Density of states at the Fermi level and work function for a set of films that contain aluminium

For 6 films that contain aluminium, the density of states at the Fermi level and work function below were calculated with PBEsol in GPAW 26.7.0.

```
crystal	crystal structure	film	DOS at the Fermi level (states/eV per atom)	work function (eV)
Ti2Al3Ge(001)	–	12 Å, Ge at the surface	0.6	3.93
Ti2Al3Si(001)	–	12 Å, Si at the surface	0.6	3.98
Ti2Al3Pt(001)	–	12 Å, Pt at the surface	0.7	4.00
TiAl2(001)	I4_1/amd	6.0 Å	0.3	4.38
AlAs(110)	rock salt	13.0 Å	0.3	4.76
AlBP2(010)	Cm	5.0 Å	0.2	5.03
```

- As a tendency, the density of states at the Fermi level is lower where the work function is larger.
- The tendency does not hold for Ti2Al3Pt(001) against Ti2Al3Ge(001). With a work function of 4.00 eV against 3.93 eV, Ti2Al3Pt(001) still has a density of states at the Fermi level of 0.7 states/eV per atom, which is higher than the 0.6 states/eV per atom of Ti2Al3Ge(001).
- Ti2Al3Pt(001) has the highest density of states at the Fermi level in the table, 0.7 states/eV per atom. AlBP2(010) has the lowest density of states at the Fermi level, 0.2 states/eV per atom.